Computed density, c-axis Drude plasma energy, basal-plane product of resistivity and mean free path and volume per atom of crystals that contain cadmium

The table below lists the density, c-axis Drude plasma energy, basal-plane product of resistivity and mean free path and volume per atom of 6 crystals that contain cadmium, all calculated with PBEsol in GPAW.

```
crystal   structure  density (g/cm³)  c-axis Drude plasma energy (eV)  basal-plane product of resistivity and mean free path (×10⁻¹⁶ Ω m²)  volume per atom (Å³)
BaCdPt        P-6m2              8.8                             2.85                                                                 20.6                  28.0
TlCd         P4/mmm             10.6                             9.36                                                                  7.8                  24.8
LaCd2Ge2      P-3m1              7.0                             4.90                                                                 15.8                  24.1
CdHg2        P6/mmm             12.5                             9.13                                                                  9.8                  22.8
Zr2Cd        I4/mmm              7.7                             4.24                                                                 12.1                  21.2
CdRhGe3        I4mm              7.9                             3.46                                                                 10.7                  18.2
```

The basal-plane products of resistivity and mean free path range from 7.8 ×10⁻¹⁶ Ω m² for TlCd to 20.6 ×10⁻¹⁶ Ω m² for BaCdPt. There is a general tendency for the basal-plane product of resistivity and mean free path to decrease as the c-axis Drude plasma energy increases, with some departures from it. A case that does not fit is the comparison of LaCd2Ge2 (c-axis Drude plasma energy 4.90 eV, basal-plane product of resistivity and mean free path 15.8 ×10⁻¹⁶ Ω m²) with CdRhGe3 (c-axis Drude plasma energy 3.46 eV, basal-plane product of resistivity and mean free path 10.7 ×10⁻¹⁶ Ω m²), where the higher c-axis Drude plasma energy is accompanied by a larger basal-plane product of resistivity and mean free path.